Computed minimum direct gaps in crystals of two elements

For this exercise I calculated the minimum direct gaps of 8 crystals of two elements with PBE, running ABINIT, and collected the results in the table below. The crystal structures come from an earlier relaxation with LDA. Only the mean atomic mass is not a calculated result here. The formula determines it.

\begin{tabular}{lrr}
\hline
crystal & minimum direct gap (eV) & mean atomic mass (u) \\
\hline
SiSn (wurtzite) & 0.23 & 73.4 \\
SnO2 (P4\_2/nmc) & 1.24 & 50.2 \\
MoO3 (Pna2\_1) & 1.63 & 36.0 \\
SnO2 (fluorite) & 1.81 & 50.2 \\
Ta2O5 (C2/m) & 2.15 & 63.1 \\
TiO2 (P4\_2/nmc) & 2.55 & 26.6 \\
Ta2O5 (Cmmm) & 2.83 & 63.1 \\
RbF (rock salt) & 6.31 & 52.2 \\
\hline
\end{tabular}

- The minimum direct gap ranges from 0.23 eV for SiSn up to 6.31 eV for RbF.
- In this table, mean atomic mass and minimum direct gap are not related in any clear way.
- Among the 3 crystals that contain tin, the minimum direct gap averages 1.09 eV. The remaining crystals average 3.09 eV.